We consider 8 crystals of space group P4mm. Their effective electron mass and minimum direct gap, given in the table, are results of r2SCAN calculations carried out in VASP. The structures on which these results rest had been relaxed with rev-vdW-DF2 beforehand.

<table>
<tr><th>crystal</th><th>electron mass (mₑ)</th><th>minimum direct gap (eV)</th></tr>
<tr><td>Ti2GePbO6</td><td>1.100</td><td>2.84</td></tr>
<tr><td>SnPbO3</td><td>0.269</td><td>2.65</td></tr>
<tr><td>SnPbO2</td><td>0.288</td><td>2.19</td></tr>
<tr><td>GaTlO2</td><td>0.261</td><td>1.95</td></tr>
<tr><td>MgCdPb2O4</td><td>0.685</td><td>1.76</td></tr>
<tr><td>MgSn5O6</td><td>0.393</td><td>1.74</td></tr>
<tr><td>CaCdSnO3</td><td>0.419</td><td>1.28</td></tr>
<tr><td>MgCdSn2O4</td><td>0.522</td><td>0.90</td></tr>
</table>

In this table, the minimum direct gap and the effective electron mass show no clear relation to each other.